For 10 crystals that contain gallium, the minimum direct gap, minimum optical phonon frequency and static permittivity were calculated with PBEsol, using VASP 6.6.1. The results are gathered in the table below.

```
crystal            minimum direct gap (eV)  min. optical phonon at Γ (cm⁻¹)  static relative permittivity
GaAl3As4 (Cm)                         1.32                             65.0                          12.5
GaInO3 (P6_3/mmc)                     1.76                             82.2                          12.6
GaAlP2 (Pmn2_1)                       1.43                             94.1                          11.6
Ga2InB2N5 (I-4m2)                     1.63                             97.1                          14.3
GaHO2 (Pnma)                          3.61                            107.5                          11.6
Ga2O3 (C2/c)                          2.65                            107.9                          15.6
Al2GaP3 (Imm2)                        1.78                            111.9                          11.2
MgAlGaO4 (R3m)                        2.93                            129.5                          12.8
Al2GaBN4 (Pmm2)                       2.92                            171.3                          12.1
Li2AlGaO4 (C2/m)                      5.01                            226.4                          13.4
```

The minimum optical phonon frequency ranges from 65.0 cm⁻¹ for GaAl3As4 to 226.4 cm⁻¹ for Li2AlGaO4. There is a tendency in the table for the minimum optical phonon frequency to be higher where the minimum direct gap is larger. An exception is GaHO2. Its minimum direct gap (3.61 eV) is larger than that of Al2GaP3 (1.78 eV), while its minimum optical phonon frequency (107.5 cm⁻¹) is lower than that of Al2GaP3 (111.9 cm⁻¹).